## Mean nearest-neighbour distance and net spin moment per atom of films with (11-20) faces from calculation

For 6 films with (11-20) faces, the mean nearest-neighbour distance and net spin moment per atom listed here were calculated with PBE, using Quantum ESPRESSO 7.5.

| crystal | crystal structure | film | mean nearest-neighbour distance (Å) | net moment per atom (μB) |
|---|---|---|---|---|
| TiNbN2(11-20) | P-6m2 | 5.9 Å | 2.032 | 0.1 |
| Rb2LiFeF6(11-20) | P-3m1 | 6.1 Å | 2.085 | 0.5 |
| CrAgS2(11-20) | R3m | 7.1 Å | 2.342 | 0.8 |
| NaCrSeS(11-20) | R3m | 5.5 Å | 2.486 | 0.8 |
| CoRh2(11-20) | – | 8 Å, Co at the surface | 2.495 | 1.1 |
| CrSb(11-20) | NiAs type | 6.0 Å | 2.696 | 1.5 |

Of the crystals listed, CrSb(11-20) has the largest mean nearest-neighbour distance, 2.696 Å, and TiNbN2(11-20) the smallest, 2.032 Å. Where the net spin moment per atom is larger, the mean nearest-neighbour distance is usually larger too.